This table holds calculated electronic permittivity and minimum direct gap for 10 crystals that contain chlorine. The method is PBE+D3(BJ), the program Quantum ESPRESSO 7.5. The crystal structures come from an earlier relaxation with PBEsol. Unlike the other columns, the mean atomic mass comes from the formula alone.

```
crystal   structure  electronic relative permittivity  mean atomic mass (u)  minimum direct gap (eV)
AgCl      CsCl type                               6.0                    72                     2.41
AgCl      rock salt                               5.3                    72                     3.21
LaClO        P4/nmm                               4.4                    63                     4.10
Cs2TeCl6      Fm-3m                               3.3                    67                     2.84
Li3Cl2F      I4/mmm                               2.7                    18                     6.38
Na3BrCl2      P-6m2                               2.7                    37                     3.99
NaCl      rock salt                               2.5                    29                     5.20
KClO3           R3m                               2.4                    25                     5.06
RbCl      rock salt                               2.4                    60                     5.06
Na3Cl2F      I4/mmm                               2.3                    26                     5.01
```

As a rule, where the mean atomic mass is higher, the electronic permittivity is higher too. RbCl and Li3Cl2F run against this: RbCl has the higher mean atomic mass (60 u against 18 u), yet its electronic permittivity is lower (2.4 against 2.7). The mean electronic permittivity is 2.5 among the 3 crystals that contain sodium and 3.8 among the rest. At 6.0, the electronic permittivity of AgCl (CsCl type) is the highest in the table. At 2.3, that of Na3Cl2F is the lowest.